Crystals that contain arsenic: effective electron mass, band gap and effective hole mass

The rows hold 8 crystals that contain arsenic. Their effective electron mass, band gap and effective hole mass are calculated values, obtained with optB88-vdW in CP2K. The geometries come from an earlier relaxation with PBEsol.

| crystal | structure | electron mass (mₑ) | band gap (eV) | hole mass (mₑ) |
|---|---|---|---|---|
| Ga5As4P | R3m | 0.04 | 0.528 | 0.086 |
| AlGa4As3P2 | R3m | 0.08 | 0.809 | 0.153 |
| GaAlAs2 | P-4m2 | 0.08 | 1.036 | 0.158 |
| Al7GaSb4As4 | Cm | 0.12 | 0.531 | 0.200 |
| Al5InAs6 | P31m | 0.12 | 1.575 | 0.254 |
| Al3AsP2 | P3m1 | 0.33 | 1.508 | 0.324 |
| As3N5 | Imm2 | 0.23 | 1.028 | 1.468 |
| As2PN5 | Cm | 0.33 | 1.895 | 1.510 |

- Sort the rows by effective electron mass, and the effective hole mass mostly rises along with it.
- Al3AsP2 and As3N5 go against this. Al3AsP2 has the larger effective electron mass (0.33 mₑ against 0.23 mₑ) but the smaller effective hole mass (0.324 mₑ against 1.468 mₑ).
- The largest effective hole mass belongs to As2PN5 (1.510 mₑ), and the smallest effective hole mass to Ga5As4P (0.086 mₑ).